Calculations with SevenNet-0+D3(BJ) in SevenNet 0.13.0 gave the volume per atom, shear modulus and density of 18 crystals that contain oxygen shown in the table. The data say nothing about whether the crystals can be prepared. Some of them are purely hypothetical.

| crystal | structure | volume per atom (Å³) | shear modulus (GPa) | density (g/cm³) |
|---|---|---|---|---|
| NbAlPb2O6 | Pmm2 | 12.56 | 67.1 | 8.34 |
| BaSrTl4O4 | P2/m | 22.13 | 9.1 | 8.30 |
| Ba2HfPbO6 | P4/mmm | 15.30 | 80.5 | 8.21 |
| In2Pb2O5 | Ima2 | 16.36 | 29.1 | 8.17 |
| LuSbO4 | P2_12_12 | 12.46 | 61.5 | 8.01 |
| Ba4Hf2TiPbO12 | I4/mmm | 14.47 | 88.7 | 7.77 |
| Ba3HfSn2O9 | P4/mmm | 14.48 | 90.3 | 7.43 |
| Ba2Hf2S3O3 | Fmmm | 19.33 | 60.9 | 6.66 |
| BaSrCuO3 | Imm2 | 15.87 | 46.2 | 5.87 |
| AlInCu2O4 | P-3m1 | 11.83 | 37.2 | 5.84 |
| SnSiO4 | Pmmm | 10.19 | 109.9 | 5.73 |
| KLaZr2O6 | P4/mmm | 14.35 | 78.7 | 5.28 |
| ScAl2Cu3O6 | C2/m | 10.79 | 59.2 | 4.94 |
| Mg3Zn4CdO8 | Pm | 12.55 | 37.3 | 4.75 |
| NaLi3Ta2Nb2O12 | Cm | 14.82 | 15.7 | 4.39 |
| CuPbH12N2O6 | P-1 | 8.02 | 13.3 | 3.83 |
| BeO | zinc blende | 6.83 | 143.6 | 3.04 |
| Na2AsPH8O10 | Pm | 9.94 | 15.9 | 2.43 |

Across the listed crystals, shear modulus and volume per atom vary without a clear connection. The highest shear modulus in the table is that of BeO (143.6 GPa), the lowest that of BaSrTl4O4 (9.1 GPa). Similar shear modulus does not imply similar volume per atom: LuSbO4 has 61.5 GPa and 12.46 Å³, Ba2Hf2S3O3 has 60.9 GPa and 19.33 Å³.